The table lists 15 crystals that contain ruthenium with their mean nearest-neighbour distance and formation energy. All values come from PBE calculations run in SIESTA.

```
crystal	mean nearest-neighbour distance (Å)	formation energy (eV/atom)
Ag2Ru (antifluorite)	2.70	1.101
RuW3Mo2 (Amm2)	2.69	0.108
PtRu3 (P-6m2)	2.65	0.001
ZrAl2Ru3 (P-3m1)	2.63	-0.690
TiCuRu2 (P4/mmm)	2.62	-0.173
Al4RhRu3 (Im-3m)	2.60	-0.748
Al2CuRu (P4mm)	2.58	-0.514
PdRu5SiGe2 (Amm2)	2.45	-0.090
Ru2Ge3 (P-4c2)	2.44	-0.290
CoPd2RuSi8 (P2/m)	2.38	-0.259
Ni3RuSi8 (Cmmm)	2.37	-0.340
CoNi2RuSi8 (Cm)	2.35	-0.363
Lu2Co3Ru3B4 (Cmmm)	2.25	-0.466
BaSrRuO4 (I4mm)	2.19	-2.166
La2AlRuO6 (P4/mmm)	2.09	-2.698
```

In the table, Ag2Ru has the largest mean nearest-neighbour distance. That value is 2.70 Å. At the other end sits La2AlRuO6, with 2.09 Å. Now compare the formation energy with the mean nearest-neighbour distance. Crystals whose formation energy is higher mostly have a larger mean nearest-neighbour distance too. This is a tendency, not a strict rule. Not every pair follows this. For CoPd2RuSi8, the formation energy is −0.259 eV/atom, above the −0.690 eV/atom of ZrAl2Ru3. But the mean nearest-neighbour distance of CoPd2RuSi8 is 2.38 Å, which is smaller than the 2.63 Å of ZrAl2Ru3.